# Band gap and net spin moment per atom of crystals that contain manganese

For 6 crystals that contain manganese, the band gap and net spin moment per atom were calculated with HISS in the unnamed plane-wave code, and the results are collected below. The calculations use crystal structures that had already been relaxed with another method, HSE06. It should be kept in mind that such calculations do not establish that all of these crystals can be prepared, since some of them exist only on paper.

| crystal | band gap (eV) | net moment per atom (μB) |
|---|---|---|
| MnCuAgSiTe4 (I-4) | 1.676 | 0.62 |
| MnWO4 (P2/c) | 3.794 | 0.83 |
| MgMnW2O8 (P2) | 3.972 | 0.42 |
| La2MnCdO6 (R-3) | 3.982 | 0.30 |
| MgMnW2O8 (P-1) | 4.075 | 0.42 |
| La2MgMnO6 (R-3) | 4.648 | 0.30 |

Crystals with a larger band gap tend to have a smaller net spin moment per atom. One exception is MnWO4, which has a larger band gap than MnCuAgSiTe4 (3.794 eV against 1.676 eV) but a larger net spin moment per atom (0.83 μB against 0.62 μB). The mean net spin moment per atom is 0.38 μB for the 3 crystals that contain magnesium and 0.58 μB for those that do not.